We calculated surface energy and mean nearest-neighbour distance for 13 films with (100) faces with SevenNet-l3i5, using SevenNet 0.13.0. The table gives the results.

| crystal | crystal structure | film | surface energy (J/m²) | mean nearest-neighbour distance (Å) |
|---|---|---|---|---|
| CdSO4(100) | Pmn2_1 | 6.6 Å | 0.3 | 1.61 |
| BaPd2As2(100) | I4/mmm | 4.5 Å | 0.4 | 2.61 |
| Ba2Sr2P2O(100) | I4/mmm | 9.6 Å | 0.5 | 2.83 |
| TiO2(100) | C2/m | 11.8 Å | 0.7 | 1.85 |
| HfTiO4(100) | I-4m2 | 5.8 Å | 0.7 | 1.90 |
| CrCS(100) | Pmn2_1 | 4.3 Å | 0.8 | 1.79 |
| ZrGa3(100) | I4/mmm | 5.9 Å | 1.3 | 2.78 |
| CoNiSi4(100) | Pmmn | 7.5 Å | 1.4 | 2.32 |
| TiSiO4(100) | Pmn2_1 | 7.1 Å | 1.6 | 1.74 |
| NbWSi4(100) | C2/m | 12.1 Å | 1.6 | 2.63 |
| Ti3MoN2(100) | Imm2 | 6.2 Å | 1.7 | 2.03 |
| TiCoSi(100) | Pnma | 6.1 Å | 2.2 | 2.32 |
| MnP(100) | Pnma | 7.7 Å | 2.3 | 2.25 |

Of the crystals listed, MnP(100) has the highest surface energy (2.3 J/m²) and CdSO4(100) the lowest surface energy (0.3 J/m²). The mean nearest-neighbour distance varies without clear regard to the surface energy. Separating the 4 crystals that contain silicon gives a mean surface energy of 1.7 J/m² for them and 1.0 J/m² for the rest.